Crystals of two elements: calculated reflectance at 589 nm and band gap

Using Elk 10.4.9 at the LDA level, we have calculated the reflectance at 589 nm and band gap of 6 crystals of two elements. The results are collected in the table below. Prior to these calculations, all structures were relaxed using r2SCAN+rVV10.

| crystal | structure | reflectance at 589 nm (%) | band gap (eV) |
|---|---|---|---|
| Sn2O3 | R-3 | 18.51 | 2.384 |
| PbO | Pbcm | 28.07 | 1.969 |
| Se2C | Cmce | 32.97 | 1.756 |
| PbS | Cmcm | 47.37 | 0.960 |
| SnS | Cmcm | 56.35 | 0.154 |
| Se2C | CdI2 type | 58.02 | 0.000 |

Sorting by band gap and sorting by reflectance at 589 nm produce sequences that are exact mirror images of each other. Values of the band gap range from 0.000 eV for Se2C (CdI2 type) to 2.384 eV for Sn2O3.